### Crystals of space group P4/mmm: maximum zone-centre phonon frequency without LO shift and volume per atom

Using LAMMPS with MEAM, we computed the maximum zone-centre phonon frequency without LO shift and volume per atom of 18 crystals of space group P4/mmm. The table gives the values.

```
crystal     max. phonon at Γ, no LO shift (cm⁻¹)  volume per atom (Å³)
FeCo6Ni7                                     300                11.188
CrFe2CoNi8                                   300                11.196
MnFe2CoNi8                                   302                11.241
MnFe3Ni12                                    307                11.243
Mn2FeNi9                                     314                11.273
NiCu                                         276                11.352
Mn4Co3Ni                                     283                11.436
Mn3Co2Ni                                     281                11.454
Fe3CoNi2                                     270                11.470
MnFeCo2                                      283                11.485
Fe2CoNi                                      282                11.557
Fe9Co5Ni2                                    307                11.597
Fe3Co                                        294                11.663
MnFe2Ni2                                     265                11.665
Mn3Fe13                                      281                11.824
NiPt                                         240                12.994
NiPd                                         244                13.122
FePd                                         163                13.650
```

The highest maximum zone-centre phonon frequency without LO shift in the table was found for Mn2FeNi9, at 314 cm⁻¹. The lowest maximum zone-centre phonon frequency without LO shift was that of FePd, at 163 cm⁻¹. There was a general trend in the table for the volume per atom to be smaller when the maximum zone-centre phonon frequency without LO shift was higher. The trend did not hold for Fe9Co5Ni2 and NiCu: Fe9Co5Ni2 had the higher maximum zone-centre phonon frequency without LO shift (307 cm⁻¹, against 276 cm⁻¹ for NiCu), but its volume per atom, 11.597 Å³, was larger than that of NiCu, 11.352 Å³.